**Computed distance to the site's neighbours, change in volume per atom and gap between filled and empty levels for nitrogen-doped crystals**

This table collects calculated distance to the site's neighbours, change in volume per atom and gap between filled and empty levels for 8 nitrogen-doped crystals, obtained with PBE in SIESTA.

```
crystal    crystal structure                     defect  mean distance to neighbours (Å)  change in volume (%)  gap between filled and empty levels (eV)
SiO2                      C2  N-doped, cell of 24 atoms                           1.6898                 1.733                                      0.78
SiBi12O20                I23  N-doped, cell of 33 atoms                           2.3306                 1.195                                      0.42
PbO2                P4_2/mnm  N-doped, cell of 24 atoms                           2.2990                 1.040                                      0.06
ScInSi2O7                 C2  N-doped, cell of 33 atoms                           1.7024                 0.657                                      0.82
Ca4P2O                I4/mmm  N-doped, cell of 35 atoms                           2.2698                 0.600                                      0.00
CdHClO                P6_3mc  N-doped, cell of 32 atoms                           1.0522                 0.359                                      0.00
InGaZnO4                 R3m  N-doped, cell of 28 atoms                           2.0098                 0.312                                      0.00
NaInRe2O8                I-4  N-doped, cell of 24 atoms                           1.7607                -8.640                                      0.00
```

Averaged over the 3 crystals that contain silicon, the gap between filled and empty levels is 0.67 eV. The remaining crystals average 0.01 eV. As a tendency, the gap between filled and empty levels increases with the change in volume per atom. An exception appears when N-doped SiBi12O20 is compared with N-doped ScInSi2O7. With a change in volume per atom of 1.195 % against 0.657 %, N-doped SiBi12O20 has the larger change in volume per atom, while its gap between filled and empty levels (0.42 eV) is smaller than that of N-doped ScInSi2O7 (0.82 eV).